Calculations with r2SCAN in the unnamed code provided the maximum shift of a host atom and defect formation energy of 10 point defects in crystals that contain molybdenum, which are listed in the table below.

```
crystal    crystal structure                                                           defect  max. shift of a host atom (Å)  defect formation energy (eV)
Nb4WMo5               P4/mmm                               Nb-on-W antisite, cell of 40 atoms                            0.0                         -0.21
NbW2Mo2C5               P3m1                               W-on-Nb antisite, cell of 40 atoms                            0.0                          0.10
NiPtMo                  Imm2                              Pt-on-Ni antisite, cell of 27 atoms                            0.1                         -0.27
W3Mo2                 I4/mmm                                 H interstitial, cell of 26 atoms                            0.1                          0.68
TiMo8                 I4/mmm                                 H interstitial, cell of 28 atoms                            0.1                          0.02
WMoSi2Ge2               Amm2  Si vacancy (next to 3 Ge, 3 Mo, 2 Si and 2 W), cell of 35 atoms                            0.2                          2.37
ReMoTe2S2               Imm2                               S-on-Mo antisite, cell of 24 atoms                            0.2                          3.41
AlMoB                   Cmcm                                     Al vacancy, cell of 29 atoms                            0.2                          1.57
Ba2MoO4               I4/mmm                                     Mo vacancy, cell of 34 atoms                            0.4                          1.04
MoPbO4                I4_1/a                                Mo interstitial, cell of 25 atoms                            0.4                          2.31
```

In general, a larger maximum shift of a host atom goes with a higher defect formation energy, although the trend is not strict. The comparison of the Pt-on-Ni antisite in NiPtMo with the W-on-Nb antisite in NbW2Mo2C5 departs from the trend: the maximum shift of a host atom is 0.1 Å for the Pt-on-Ni antisite in NiPtMo and 0.0 Å for the W-on-Nb antisite in NbW2Mo2C5, but the defect formation energy is -0.27 eV and 0.10 eV, so the Pt-on-Ni antisite in NiPtMo has the lower value.

A further exception is the Mo vacancy in Ba2MoO4 against the Si vacancy in WMoSi2Ge2: its maximum shift of a host atom is larger (0.4 Å against 0.2 Å), yet its defect formation energy is lower (1.04 eV against 2.37 eV). With 3.41 eV, the defect formation energy of the S-on-Mo antisite in ReMoTe2S2 is the highest in the table. That of the Pt-on-Ni antisite in NiPtMo, -0.27 eV, is the lowest.